The change in volume per atom, density of states near the Fermi level and distance to the site's neighbours of 8 point defects in crystals that contain rhenium were calculated with r2SCAN in the unnamed code and are listed below.

| crystal | crystal structure | defect | change in volume (%) | DOS within 0.4 eV of the Fermi level (states/eV per atom) | mean distance to neighbours (Å) |
|---|---|---|---|---|---|
| Sr2VReO6 | Fm-3m | 16.7% N | -1.4 | 0.356 | 1.855 |
| ReO3 | P6_322 | 8.33% Nb, +1.5% biaxial strain in the (0001) plane | 0.7 | 0.246 | 1.975 |
| ReMoO6 | P4mm | Nb-doped, cell of 32 atoms | 2.0 | 0.157 | 1.985 |
| ReB2 | P6_3/mmc | Se-doped, cell of 24 atoms | 5.0 | 0.146 | 2.094 |
| TiReSi | P-62m | Mo-doped, cell of 27 atoms | 0.5 | 0.318 | 2.486 |
| ReW6 | C2/m | 8.33% V | -1.2 | 0.559 | 2.706 |
| ScTaNb2Re2 | Imm2 | 25% Zr | 1.8 | 0.532 | 2.739 |
| ZrReSi | P-62m | Sc-doped, cell of 27 atoms | -0.1 | 0.314 | 2.865 |

In most cases, the crystal with the higher density of states near the Fermi level has the smaller change in volume per atom. ScTaNb2Re2 with 25% Zr and Sc-doped ZrReSi go against this. ScTaNb2Re2 with 25% Zr has the higher density of states near the Fermi level (0.532 states/eV per atom against 0.314 states/eV per atom), yet its change in volume per atom is larger: 1.8 % against -0.1 %.